### Computed density of states near the Fermi level and lattice parameter a, crystals of space group P4/mmm that contain rhodium

For 7 crystals of space group P4/mmm that contain rhodium, density of states near the Fermi level and lattice parameter a were calculated with vdW-DF-C09, using SIESTA. The results are collected below. The mean atomic mass is not a calculated result. It follows from the chemical formula.

```json
[
  {"crystal": "RhRe", "DOS within 0.2 eV of the Fermi level (states/eV per atom)": 0.923, "mean atomic mass (u)": 145, "a (Å)": 2.672},
  {"crystal": "Fe2CoRh", "DOS within 0.2 eV of the Fermi level (states/eV per atom)": 0.821, "mean atomic mass (u)": 68, "a (Å)": 2.888},
  {"crystal": "Al3Ni2Rh", "DOS within 0.2 eV of the Fermi level (states/eV per atom)": 0.392, "mean atomic mass (u)": 50, "a (Å)": 2.916},
  {"crystal": "Al3RhRu2", "DOS within 0.2 eV of the Fermi level (states/eV per atom)": 0.617, "mean atomic mass (u)": 64, "a (Å)": 2.988},
  {"crystal": "Al3RhIr2", "DOS within 0.2 eV of the Fermi level (states/eV per atom)": 0.242, "mean atomic mass (u)": 95, "a (Å)": 2.999},
  {"crystal": "Al3Cu2Rh", "DOS within 0.2 eV of the Fermi level (states/eV per atom)": 0.351, "mean atomic mass (u)": 52, "a (Å)": 3.027},
  {"crystal": "Al2Rh", "DOS within 0.2 eV of the Fermi level (states/eV per atom)": 0.418, "mean atomic mass (u)": 52, "a (Å)": 4.264}
]
```

Most crystals with a higher density of states near the Fermi level have a smaller lattice parameter a, with some exceptions. The trend does not always hold. Al2Rh has a higher density of states near the Fermi level than Al3RhIr2 (0.418 states/eV per atom against 0.242 states/eV per atom), yet its lattice parameter a is larger: 4.264 Å compared with 2.999 Å. The largest lattice parameter a belongs to Al2Rh with 4.264 Å, the smallest lattice parameter a to RhRe with 2.672 Å.